### Maximum atomic spin moments of crystals that contain bismuth

The maximum atomic spin moments of 8 crystals that contain bismuth, calculated at the HSE06 level with the unnamed code, are listed in the table. The crystal structures had been relaxed beforehand with PBE. The mean atomic mass column is determined by the formula of each crystal, not by the calculations.

```
crystal               max. spin moment of an atom (μB)  mean atomic mass (u)
ScRu2BiO6 (R3)                                   0.659                    55
FeSnBi2O6 (Cm)                                   3.349                    69
Fe2RuBiO6 (R3)                                   3.938                    52
Mn2Bi2Se2O3 (I4/mmm)                             3.971                    82
TiFe2BiO6 (R3)                                   3.996                    46
BaMnBiP (I4/mmm)                                 4.100                   108
BaMnBiAs (I4/mmm)                                4.233                   119
BaMnBiSb (I4/mmm)                                4.348                   131
```

A larger maximum atomic spin moment is generally accompanied by a higher mean atomic mass, although the trend is not strict. This tendency is not followed by TiFe2BiO6 and FeSnBi2O6. Although the maximum atomic spin moment of TiFe2BiO6 is larger (3.996 μB against 3.349 μB), its mean atomic mass of 46 u is lower than the 69 u of FeSnBi2O6. The mean maximum atomic spin moment is 4.163 μB for the 4 members that contain manganese and 2.986 μB for the remainder of the set. In the series BaMnBiP 4.100 μB, BaMnBiAs 4.233 μB, BaMnBiSb 4.348 μB, where a single element is replaced by the next member down its group, the maximum atomic spin moment increases at every step.